For 18 films with (010) faces, the surface energy, minimum direct gap and electron affinity were calculated with PBE in Quantum ESPRESSO 7.5. The results are given in the following table.

```
crystal         crystal structure    film  surface energy (J/m²)  minimum direct gap (eV)  electron affinity (eV)
LaLuO3(010)                P2_1/m   7.5 Å                   0.92                     3.14                    1.40
ZrO2(010)                  P2_1/c   7.9 Å                   2.19                     2.03                    1.67
ScGaN2(010)                  Pmmn   4.5 Å                   0.82                     2.10                    2.27
YScInN3(010)                 Imm2   4.7 Å                   0.83                     1.53                    2.49
Sc2TiSiO7(010)                 Cm  13.2 Å                   1.15                     3.74                    2.54
AlH3(010)                    Pnnm  11.1 Å                   0.45                     2.88                    3.39
ZnSiN2(010)                Pna2_1   6.3 Å                   1.87                     2.63                    3.75
GeSnN2(010)                  Ima2   3.9 Å                   0.97                     1.24                    3.88
Zn2CdSe2S(010)                 Cm   6.1 Å                   0.33                     1.80                    3.95
Zn3HgS4(010)                   Cm   9.8 Å                   0.26                     1.73                    4.21
B2AsN(010)                     Cm   5.6 Å                  -0.17                     1.28                    4.24
AlGa2As2N(010)               Imm2   7.7 Å                   0.46                     0.16                    4.25
Cd3Te2Se(010)                Imm2  13.8 Å                   0.19                     1.05                    4.27
ZnCdHgS3(010)                  Cm   8.1 Å                   0.27                     1.41                    4.50
TaTlS3(010)                  Pnma   3.5 Å                   0.15                     1.27                    5.10
HfGeO4(010)                  Cmmm   6.7 Å                   0.84                     2.04                    5.40
Au2O3(010)                   Fdd2   9.7 Å                   1.10                     0.25                    6.33
Sn3PbO8(010)                 Cmmm  10.4 Å                   0.84                     0.31                    6.93
```

The electron affinity tends to decrease as the minimum direct gap increases. Crystals whose minimum direct gap is larger mostly show a smaller electron affinity. One exception is HfGeO4(010), compared with GeSnN2(010). Although the minimum direct gap of HfGeO4(010) is larger (2.04 eV against 1.24 eV), its electron affinity (5.40 eV) is larger than that of GeSnN2(010) (3.88 eV). Another case of this kind is found in AlH3(010) and ZrO2(010). The minimum direct gap of AlH3(010), 2.88 eV, is larger than that of ZrO2(010), 2.03 eV. Nevertheless, the electron affinity of AlH3(010) (3.39 eV) is larger than that of ZrO2(010) (1.67 eV). The largest minimum direct gap in the table belongs to Sc2TiSiO7(010) (3.74 eV). The smallest belongs to AlGa2As2N(010) (0.16 eV).